Each of the 7 crystals that contain tellurium in the table was calculated with PET-OMat-S+D3(BJ) in UPET 0.3.1, and the columns give the resulting elastic constant C44 and Debye temperature.

<table>
<tr><th>crystal</th><th>C44 (GPa)</th><th>elastic Debye temperature (K)</th></tr>
<tr><td>CdTe (wurtzite)</td><td>10</td><td>150</td></tr>
<tr><td>AlAgHg2Te4 (I-42m)</td><td>21</td><td>151</td></tr>
<tr><td>Cd2TeSe (R3m)</td><td>9</td><td>153</td></tr>
<tr><td>BaTe (rock salt)</td><td>10</td><td>172</td></tr>
<tr><td>ZnTe (wurtzite)</td><td>17</td><td>208</td></tr>
<tr><td>Zn2CdTe2Se (I-4m2)</td><td>31</td><td>214</td></tr>
<tr><td>BeTe2 (Pa-3)</td><td>46</td><td>268</td></tr>
</table>

Of all entries, BeTe2 has the highest elastic constant C44, 46 GPa, and Cd2TeSe the lowest, 9 GPa. In this table, elastic constant C44 and Debye temperature tend to rise together. AlAgHg2Te4 has a higher elastic constant C44 than BaTe (21 GPa against 10 GPa), yet its Debye temperature is lower: 151 K against 172 K.